Using vdW-DF-C09 as implemented in SIESTA 5.4.2, we obtain the density of states near the Fermi level and work function of 8 films with (100) faces, shown in the table. All crystal structures are relaxed beforehand with r2SCAN.

| crystal | crystal structure | film | DOS within 0.2 eV of the Fermi level (states/eV per atom) | work function (eV) |
|---|---|---|---|---|
| AlNi(100) | C2/m | 16.0 Å | 0.575 | 4.30 |
| Al4RuMo(100) | Cmmm | 6.8 Å | 0.780 | 4.30 |
| ZnGaCuIr(100) | I-4m2 | 9.5 Å | 0.338 | 4.40 |
| TiSi(100) | Pnma | 6.5 Å | 0.578 | 2.83 |
| VWN2(100) | Imm2 | 7.0 Å | 0.537 | 4.40 |
| CoNi2Si6(100) | Immm | 7.6 Å | 0.279 | 4.91 |
| LaRhGe3(100) | I4mm | 4.4 Å | 0.705 | 4.08 |
| Ti2Cu(100) | I4/mmm | 7.2 Å | 1.193 | 2.99 |

Of all crystals listed, CoNi2Si6(100) shows the largest work function, at 4.91 eV, while TiSi(100) shows the smallest, at 2.83 eV. Crystals with a higher density of states near the Fermi level tend to have a smaller work function, although the trend is not strict. Compared with TiSi(100), Al4RuMo(100) has a higher density of states near the Fermi level (0.780 states/eV per atom against 0.578 states/eV per atom) but a larger work function (4.30 eV against 2.83 eV), contrary to the trend. AlNi(100) and TiSi(100) have nearly the same density of states near the Fermi level (0.575 states/eV per atom and 0.578 states/eV per atom), but their work function differs clearly (4.30 eV against 2.83 eV).